Using PET-OMat-S within UPET 0.3.1, we calculated the substitution energy, distance to the site's neighbours and change in volume per atom of 8 point defects in crystals that contain silicon. The results are collected in the table.

| crystal | crystal structure | defect | substitution energy (eV) | mean distance to neighbours (Å) | change in volume (%) |
|---|---|---|---|---|---|
| SrAl2Si2 | P-3m1 | Zn-doped, cell of 30 atoms | 0.4 | 2.5683 | -0.01 |
| IrSi | Pnma | Ga-doped, cell of 32 atoms | 0.8 | 2.6330 | 0.26 |
| NiPd2PtSi2 | P-4m2 | Ag-doped, cell of 24 atoms | 1.7 | 2.7065 | 0.86 |
| SiSnC2 | P3m1 | Ga-doped, cell of 32 atoms | 1.3 | 2.0997 | 1.32 |
| SiC | zinc blende | Pt-doped, cell of 32 atoms | 4.7 | 2.0453 | 1.71 |
| CoNi3Si8 | Pmmm | Zn-doped, cell of 24 atoms | 3.0 | 2.4721 | 3.44 |
| HfSi5N8 | Pm | Ce-doped, cell of 42 atoms | 1.5 | 2.1639 | 3.59 |
| HfSiC2 | P3m1 | As-doped, cell of 32 atoms | 2.7 | 2.2324 | 3.66 |

In general, the change in volume per atom is larger where the substitution energy is higher, although the relation is not strict. A counterexample is given by Pt-doped SiC and Ce-doped HfSi5N8. With a substitution energy of 4.7 eV, Pt-doped SiC exceeds Ce-doped HfSi5N8 (1.5 eV) in this respect, but its change in volume per atom, 1.71 %, is smaller than the 3.59 % found for Ce-doped HfSi5N8. Of all entries, Pt-doped SiC shows the highest substitution energy, 4.7 eV, whereas the substitution energy of Zn-doped SrAl2Si2, 0.4 eV, is the lowest. Averaged over the 3 crystals that contain carbon, the substitution energy is 2.9 eV. The other crystals average 1.5 eV.

Only neutral defects are treated, and the energies are referenced to the pure elements as the source and sink of exchanged atoms.